Listed here are 13 crystals that contain indium with their longitudinal speed of sound, maximum zone-centre phonon frequency without LO shift and transverse speed of sound. I obtained every value from PET-OMat-S calculations run in UPET.

```
crystal	structure	longitudinal speed of sound (km/s)	max. phonon at Γ, no LO shift (cm⁻¹)	transverse speed of sound (km/s)
GaIn2Sb3	P3m1	3.42	191	1.875
GaInAs2	R3m	4.14	232	2.333
BaZrInSi2	Cmmm	3.72	422	1.738
Ga2InBi2P	I-4m2	3.12	263	1.619
In4NiCu	I422	3.29	177	1.330
In4SbAs2P	Amm2	3.86	271	2.134
Sc5Al2InN8	I-4m2	7.53	620	3.763
Ga2InSbP2	I-4m2	4.62	315	2.656
Sc3Al2InN6	P31m	7.52	647	3.903
AlIn3SbN3	Pm	4.48	647	2.383
InAlSb2	R3m	3.87	295	2.118
Mn4In5Ni	P4/mmm	3.75	199	2.103
In2NiCu2Ag3	Amm2	3.77	189	1.695
```

I find a mean maximum zone-centre phonon frequency without LO shift of 638 cm⁻¹ for the 3 crystals that contain nitrogen and of 255 cm⁻¹ for the remainder. As a rule, a higher transverse speed of sound goes with a higher maximum zone-centre phonon frequency without LO shift in this table, with some exceptions. GaInAs2 goes against this. Its transverse speed of sound is higher than that of BaZrInSi2 (2.333 km/s against 1.738 km/s), yet its maximum zone-centre phonon frequency without LO shift is lower (232 cm⁻¹ against 422 cm⁻¹).